Using MACE 0.3.16 with MACE-MPA-0, the maximum shift of a host atom, outward shift of the neighbours and defect formation energy were calculated for 10 point defects in crystals that contain indium, and the table below presents them side by side.

```
crystal,crystal structure,defect,max. shift of a host atom (Å),mean outward shift of neighbours (Å),defect formation energy (eV)
GaIn3Sb4,R3m,"In vacancy (site 1 of 3), cell of 31 atoms",0.39,-0.36,1.237
Ga3In4Sb3As4,Cm,"Ga vacancy (site 2 of 3), cell of 27 atoms",0.46,-0.23,1.557
Al2In2AsP3,Cm,"Al vacancy (next to 4 P), +0.5% biaxial strain in the (001) plane, cell of 31 atoms",0.20,-0.10,3.710
Ga2InSb2As,P3m1,"As-on-In antisite, cell of 24 atoms",0.08,-0.06,0.790
In3As2P,P3m1,"As-on-In antisite (next to 3 As and 1 P), cell of 24 atoms",0.07,-0.06,1.398
In6PtGe2O9,Fm-3m,"Ge-on-In antisite, cell of 36 atoms",0.36,-0.06,0.744
ScInN2,P2/m,"Sc-on-In antisite (site 1 of 2), cell of 24 atoms",0.07,-0.04,-4.577
In2CO,R3m,"C vacancy, cell of 27 atoms",0.39,0.03,-1.795
In4Sb3As,P-43m,"Sb-on-As antisite, cell of 32 atoms",0.13,0.13,0.212
ZnIn2Se4,I-4,"In-on-Zn antisite, −1% biaxial strain in the (001) plane, cell of 35 atoms",0.13,0.13,0.314
```

Grouping the table in two, the 3 crystals that contain gallium reach a mean outward shift of the neighbours of −0.22 Å, and the other crystals one of 0.00 Å. As a tendency, the crystals whose outward shift of the neighbours is larger show a lower defect formation energy, even if a few do not fit.

The In-on-Zn antisite in ZnIn2Se4 and the Sc-on-In antisite in ScInN2 run against this tendency. The In-on-Zn antisite in ZnIn2Se4 has the larger outward shift of the neighbours (0.13 Å against −0.04 Å), while its defect formation energy of 0.314 eV is higher than the −4.577 eV of the Sc-on-In antisite in ScInN2. Likewise, the Al vacancy in Al2In2AsP3 has a larger outward shift of the neighbours than the In vacancy in GaIn3Sb4, at −0.10 Å compared with −0.36 Å, and yet the defect formation energy of the Al vacancy in Al2In2AsP3 (3.710 eV) is higher than that of the In vacancy in GaIn3Sb4 (1.237 eV).